### Crystals of space group P2/m compared by minimum direct gap and volume per atom

For 11 crystals of space group P2/m, the table gives minimum direct gap and volume per atom. Everything in it was computed with r2SCAN in VASP 6.6.1.

```
crystal    minimum direct gap (eV)  volume per atom (Å³)
YAl2InN4                      2.02                  10.9
ScInAg2S4                     1.81                  23.2
AlInCu2O4                     1.51                  11.8
Cd4SiSnO8                     1.30                  11.9
ScAg2SbS4                     1.26                  20.3
LuSc2InN4                     1.12                  12.3
YScAl2N4                      1.10                  10.6
Y5InN6                        1.08                  14.4
Y3Sc2InN6                     0.98                  13.4
Y2ScGaN4                      0.95                  12.6
TlCu7O4                       0.80                  14.5
```

The largest volume per atom here belongs to ScInAg2S4, at 23.2 Å³. The smallest volume per atom belongs to YScAl2N4, at 10.6 Å³. In this set, knowing the minimum direct gap doesn't tell you much about the volume per atom. Averaged over the 3 crystals that contain aluminium, the volume per atom is 11.1 Å³, compared with 15.3 Å³ for the others.